This table holds calculated values of minimum direct gaps for 13 crystals of four elements. The calculations used PBE and were run in FLEUR MaX-R8.1. Structures used here come from earlier relaxations with PBEsol. The mean atomic mass listed here is derived from the formula rather than calculated.

```
crystal     structure  minimum direct gap (eV)  mean atomic mass (u)
AlGa2SbAs2      I-4m2                    0.334                    73
CsRbSn2Cl6     P4/mmm                    0.628                    67
NaAsTeSe         P3m1                    0.677                    76
Sr2ZrHfN4        C2/m                    0.717                    63
AlIn2Cu3O6       C2/m                    1.330                    45
Cs2TaNbO6       Fm-3m                    1.616                    64
CaZn2SeS2        P3m1                    1.711                    52
ScAlInN3           Cm                    1.813                    38
SrLa2SnO6      P2_1/c                    1.947                    58
SrLi4Se2I2     P4/mmm                    2.096                    59
KTi2BiO6       P4/mmm                    2.277                    44
Mg2ZnCdO4        C2/m                    2.303                    36
LuSc2AlO6       P-6m2                    3.676                    39
```

LuSc2AlO6 reaches the largest minimum direct gap in the table (3.676 eV), while AlGa2SbAs2 has the smallest (0.334 eV). As the mean atomic mass grows, the minimum direct gap tends to fall, though not in every case. SrLi4Se2I2 and AlIn2Cu3O6 go against this tendency. SrLi4Se2I2 has the higher mean atomic mass (59 u against 45 u), yet its minimum direct gap, 2.096 eV, is larger than that of AlIn2Cu3O6, 1.330 eV. Likewise, KTi2BiO6 has a higher mean atomic mass than ScAlInN3 (44 u against 38 u), and still its minimum direct gap is larger: 2.277 eV for KTi2BiO6, 1.813 eV for ScAlInN3. The 6 crystals that contain oxygen have a mean minimum direct gap of 2.192 eV, the others one of 1.139 eV.